**Maximum atomic spin moments of crystals that contain zinc**

This table holds maximum atomic spin moments for 12 crystals that contain zinc. The values come from LDA calculations in the unnamed code. The column for mean atomic mass is derived from the formula alone.

```
crystal              max. spin moment of an atom (μB)  mean atomic mass (u)
MnZn6O8 (Fm-3m)                                  2.38                 38.35
MnZnTe2 (R3m)                                    4.03                 93.88
Zn3CuO4 (C2/m)                                   0.49                 40.46
Mn3ZnS4 (Pm-3m)                                  3.39                 44.80
ZnFeTe2 (R3m)                                    2.55                 94.11
Mn3ZnGe2 (P6/mmm)                                0.00                 62.58
ZnFeCo2 (Heusler)                                2.53                 59.77
Zn2Ni5Cu (I4/mmm)                                0.00                 60.97
Sr3ZnFe2O6 (P4/mmm)                              2.22                 44.66
MnZnNiRh (Pmmm)                                  3.29                 70.48
MnZn3S4 (Pm-3m)                                  3.70                 47.41
Mn6ZnGeC2 (P4/mmm)                               1.36                 49.17
```

Across these entries, maximum atomic spin moment and mean atomic mass vary without a clear connection. The mean atomic mass of ZnFeTe2 is 94.11 u, that of ZnFeCo2 59.77 u, although their maximum atomic spin moment is nearly the same (2.55 μB against 2.53 μB).